For 10 films with (10-10) faces, the work function, maximum atomic spin moment and density of states near the Fermi level were calculated with PBEsol, using GPAW 26.7.0, and are collected in the table. The crystal structures had been relaxed beforehand with PBE.

| crystal | crystal structure | film | work function (eV) | max. spin moment of an atom (μB) | DOS within 0.2 eV of the Fermi level (states/eV per atom) |
|---|---|---|---|---|---|
| Mn3Bi2As(10-10) | – | 11 Å, As at the surface | 4.61 | 3.572 | 0.478 |
| MnBi(10-10) | NiAs type | 7.5 Å | 4.37 | 3.584 | 0.498 |
| MnSb(10-10) | NiAs type | 14.2 Å | 4.61 | 3.369 | 0.583 |
| AlCo(10-10) | R-3m | 4.7 Å | 4.20 | 1.384 | 0.751 |
| Nb3Mn3As4P2(10-10) | – | 9 Å, P at the surface | 4.79 | 3.216 | 0.752 |
| Nb3Mn3Bi2As4(10-10) | – | 9 Å, Bi at the surface | 4.49 | 3.343 | 0.776 |
| Nb3Mn3Sn2As4(10-10) | – | 9 Å, Sn at the surface | 4.58 | 3.230 | 0.858 |
| FePt(10-10) | R-3m | 3.9 Å | 4.95 | 3.096 | 0.974 |
| Co(10-10) | hcp | 8.6 Å | 3.84 | 1.784 | 0.998 |
| CoCu(10-10) | NiAs type | 8.6 Å | 4.28 | 1.682 | 1.015 |

At the top of the range in density of states near the Fermi level stands CoCu(10-10) with 1.015 states/eV per atom. At the bottom stands Mn3Bi2As(10-10) with 0.478 states/eV per atom. Where the maximum atomic spin moment is larger, the density of states near the Fermi level is usually lower.

One exception is given by Nb3Mn3Sn2As4(10-10) and AlCo(10-10), with values of maximum atomic spin moment of 3.230 μB and 1.384 μB and values of density of states near the Fermi level of 0.858 states/eV per atom and 0.751 states/eV per atom. Here the crystal with the larger maximum atomic spin moment, Nb3Mn3Sn2As4(10-10), has the higher density of states near the Fermi level. Averaged over the 6 crystals that contain manganese, the density of states near the Fermi level is 0.657 states/eV per atom. The remaining crystals average 0.934 states/eV per atom.